### Maximum shift of a host atom, gap between filled and empty levels, outward shift of the neighbours and defect formation energy for point defects in crystals that contain sulfur

For 10 point defects in crystals that contain sulfur, the maximum shift of a host atom, gap between filled and empty levels, outward shift of the neighbours and defect formation energy were calculated in VASP 6.6.1 at the PBEsol level and are listed in the table.

```
crystal    crystal structure                                               defect  max. shift of a host atom (Å)  gap between filled and empty levels (eV)  mean outward shift of neighbours (Å)  defect formation energy (eV)
ScBiSO2                P-6m2                         Sc vacancy, cell of 29 atoms                          0.490                                       0.0                                 0.369                           9.7
Pb3SeS2                P-3m1  Pb vacancy (next to 3 S and 3 Se), cell of 23 atoms                          0.133                                       0.0                                 0.078                           2.3
MgPb3S4                 R-3m           Pb vacancy (site 1 of 2), cell of 31 atoms                          0.093                                       0.0                                 0.069                           2.3
Cd4SeS3                 P3m1                   S-on-Se antisite, cell of 32 atoms                          0.108                                       0.8                                -0.080                          -0.2
Zn4CdSe4S                R3m           Zn vacancy (site 2 of 4), cell of 29 atoms                          0.153                                       0.0                                -0.142                           3.2
Zn2SeS                 P-4m2                          S vacancy, cell of 31 atoms                          0.592                                       1.9                                -0.235                           3.7
Cd4Te2SeS                R3m                         Se vacancy, cell of 31 atoms                          0.982                                       0.3                                -0.243                           2.7
Cd5HgS6                   Pm            S vacancy (site 3 of 6), cell of 23 atoms                          0.718                                       1.0                                -0.247                           2.0
CdZnS2                  P3m1  S vacancy (next to 3 Cd and 1 Zn), cell of 35 atoms                          0.575                                       1.8                                -0.282                           2.0
ZrSn2S6                    –                  Sn vacancy, sheet, cell of 26 atoms                          2.111                                       0.8                                -0.391                           3.0
```

Crystals that contain zinc (3 of them) average 1.2 eV in gap between filled and empty levels, compared with 0.4 eV for the remaining entries. Sorting by gap between filled and empty levels roughly reverses the order by outward shift of the neighbours: a larger gap between filled and empty levels mostly goes with a smaller outward shift of the neighbours. The tendency does not hold for the S vacancy in Zn2SeS and the Sn vacancy in ZrSn2S6. With a gap between filled and empty levels of 1.9 eV against 0.8 eV, the S vacancy in Zn2SeS still has an outward shift of the neighbours of -0.235 Å, which is larger than the -0.391 Å of the Sn vacancy in ZrSn2S6.

Only neutral defects are considered. Their energies assume atoms are exchanged with the pure elements.